The table lists the minimum direct gap, electron affinity and ionisation energy of 17 films with (110) faces. All values were calculated with r2SCAN in VASP.

```
crystal	crystal structure	film	minimum direct gap (eV)	electron affinity (eV)	ionisation energy (eV)
CdPb4Te5(110)	I4/m	7.1 Å	1.27	3.35	4.51
SrS(110)	rock salt	4.2 Å	3.20	1.59	4.79
GaSb(110)	zinc blende	6.5 Å	0.71	4.55	4.80
HgTe(110)	zinc blende	6.9 Å	0.98	4.11	5.09
InAs(110)	zinc blende	10.7 Å	0.95	4.14	5.09
SnC(110)	zinc blende	3.6 Å, H-capped	3.70	1.86	5.14
Al2SbP(110)	–	9 Å, P at the surface	1.05	4.21	5.26
Ba2YTaO6(110)	Fm-3m	8.9 Å	2.67	2.79	5.47
AlAs(110)	zinc blende	18.1 Å	1.85	4.30	5.61
AgInTe2(110)	I-42d	4.5 Å	1.99	3.68	5.66
GaCuSe2(110)	I-42d	4.0 Å	2.34	3.48	5.78
HgS(110)	zinc blende	8.3 Å	1.00	4.78	5.78
LiGe2N3(110)	Cmc2_1	14.3 Å	3.02	2.93	5.90
InAgSe2(110)	I-42d	6.4 Å	1.74	4.16	5.90
NbBiO4(110)	Cmc2_1	11.3 Å	3.15	3.68	6.71
ZrO2(110)	I4_1/amd	5.7 Å	4.41	2.53	6.94
TiO2(110)	P4_2/mnm	9.7 Å	1.75	5.97	7.72
```

The minimum direct gap is largest for ZrO2(110) and smallest for GaSb(110). The values are 4.41 eV and 0.71 eV. Sorting by electron affinity roughly reverses the order by minimum direct gap. Crystals with a larger electron affinity mostly have a smaller minimum direct gap. One exception is TiO2(110). It has a larger electron affinity than InAs(110) (5.97 eV against 4.14 eV), but its minimum direct gap is larger (1.75 eV against 0.95 eV). For the 4 crystals that contain oxygen, the minimum direct gap averages 3.00 eV. For the remaining crystals it averages 1.83 eV.